Table of elastic constant C33, elastic constant C11 and volume per atom for crystals of two elements

For 20 crystals of two elements, the elastic constant C33, elastic constant C11 and volume per atom below were calculated with EAM using LAMMPS. Mean atomic masses follow from the formulas, not from the calculations.

```
crystal            C33 (GPa)  C11 (GPa)  volume per atom (Å³)  mean atomic mass (u)
W2Mo5 (R-3m)          464.55        469                  15.8                121.06
Al5Co (R-3c)          139.03         84                  14.6                 32.31
Co3Cu2 (P-3m1)        220.47        116                  12.9                 60.78
NiPd (WC type)        245.51        228                  13.3                 82.56
FePt5 (P-3m1)         326.01        378                  14.3                171.87
Cu3Pd2 (R-3m)         252.28        212                  13.3                 80.70
Ni3Pd (R-3m)          263.80        254                  12.1                 70.62
CoPt (NiAs type)      333.87        334                  12.9                127.01
Ag6Au7 (R-3m)         182.82        169                  17.8                155.85
CoAg3 (R-3m)          194.52        194                  15.7                 95.64
Co5Pd (R32)           316.22        254                  11.8                 66.85
Al5Ni (R-3c)          197.73        148                  14.6                 32.27
Co2Cu3 (R-3m)         246.66        243                  11.6                 61.70
Fe4Pd (R-3m)          324.79        304                  12.2                 65.96
Ag3Au5 (I4/mmm)       165.47        212                  16.8                163.56
Fe4Ni (R-3m)          312.61        285                  11.7                 56.41
CuAg (WC type)        175.56        161                  14.9                 85.71
Ni2Pd (CdI2 type)     248.41        233                  12.5                 74.60
Ag3Au2 (R-3m)         177.22        187                  16.8                143.51
CoNi8 (I4/mmm)        241.75        317                  10.9                 58.72
```

Of these crystals, W2Mo5 has the highest elastic constant C11, at 469 GPa, and Al5Co the lowest elastic constant C11, at 84 GPa. Where the elastic constant C33 is higher, the elastic constant C11 is mostly higher as well. Against this, Co3Cu2 has a higher elastic constant C33 than Ag3Au5 (220.47 GPa against 165.47 GPa) but a lower elastic constant C11 (116 GPa against 212 GPa). Cu3Pd2 is also an exception: its elastic constant C33 is higher than that of CoNi8 (252.28 GPa against 241.75 GPa), yet its elastic constant C11, 212 GPa, is lower than the 317 GPa of CoNi8.